This page gathers Debye temperature, lattice parameter a and density for 8 crystals of space group Imm2 that contain sulfur. None of these numbers are measured. They come from SevenNet-0 calculations run in SevenNet 0.13.0. Unlike the other columns, the mean atomic mass is taken from the formula and not from the calculations.

| crystal | elastic Debye temperature (K) | mean atomic mass (u) | a (Å) | density (g/cm³) |
|---|---|---|---|---|
| ZnHg2Te2S | 127.53 | 126 | 4.31 | 6.8 |
| MgHg2Te2S | 132.95 | 119 | 4.43 | 6.1 |
| Nb2PbS | 210.72 | 106 | 3.20 | 9.1 |
| Cd2HgS3 | 152.40 | 87 | 4.22 | 5.4 |
| ZnCd2TeS2 | 185.76 | 80 | 4.17 | 4.9 |
| Nb2SiS | 360.41 | 61 | 3.27 | 6.2 |
| Li4Ag4S3O | 180.88 | 48 | 4.49 | 3.8 |
| Li4Ag4SO3 | 200.18 | 45 | 4.00 | 4.6 |

The Debye temperature ranges from 127.53 K for ZnHg2Te2S up to 360.41 K for Nb2SiS. On the whole, a larger lattice parameter a goes with a lower Debye temperature in this table. Expect some exceptions. Compare Li4Ag4S3O with ZnHg2Te2S: Li4Ag4S3O has a larger lattice parameter a (4.49 Å versus 4.31 Å), and still its Debye temperature of 180.88 K is higher than the 127.53 K of ZnHg2Te2S. Taking only the 3 crystals that contain mercury, the mean Debye temperature comes to 137.63 K. The rest of the table gives 227.59 K.